Calculated shear modulus, Poisson's ratio, bulk modulus and mean nearest-neighbour distance for crystals that contain aluminium

Below you'll find shear modulus, Poisson's ratio, bulk modulus and mean nearest-neighbour distance for 7 crystals that contain aluminium. These are calculated values (LDA, run in VASP).

\begin{tabular}{lrrrr}
\hline
crystal & shear modulus (GPa) & Poisson's ratio & bulk modulus (GPa) & mean nearest-neighbour distance (Å) \\
\hline
ScAl3N4 (Pm-3m) & 204.9 & 0.1832 & 255.16 & 2.079 \\
Al2CoCu (P4/mmm) & 81.4 & 0.2932 & 169.59 & 2.455 \\
CrAl2Fe (P4/mmm) & 98.1 & 0.2517 & 164.82 & 2.463 \\
AlGaIn2As4 (Pmm2) & 34.3 & 0.2808 & 66.87 & 2.490 \\
AlCuAu (half-Heusler) & 3.8 & 0.4856 & 131.24 & 2.495 \\
AlCuIr2 (P4/mmm) & 111.3 & 0.3203 & 272.47 & 2.555 \\
Al2Cd (CdI2 type) & 15.3 & 0.4068 & 76.99 & 2.846 \\
\hline
\end{tabular}

- Going up in mean nearest-neighbour distance, the Poisson's ratio mostly goes up as well: a larger mean nearest-neighbour distance tends to come with a higher Poisson's ratio.
- CrAl2Fe doesn't fit that tendency. Its mean nearest-neighbour distance is larger than that of Al2CoCu (2.463 Å against 2.455 Å), yet its Poisson's ratio is lower (0.2517 against 0.2932).
- At the top end for mean nearest-neighbour distance is Al2Cd with 2.846 Å. At the bottom is ScAl3N4 with 2.079 Å.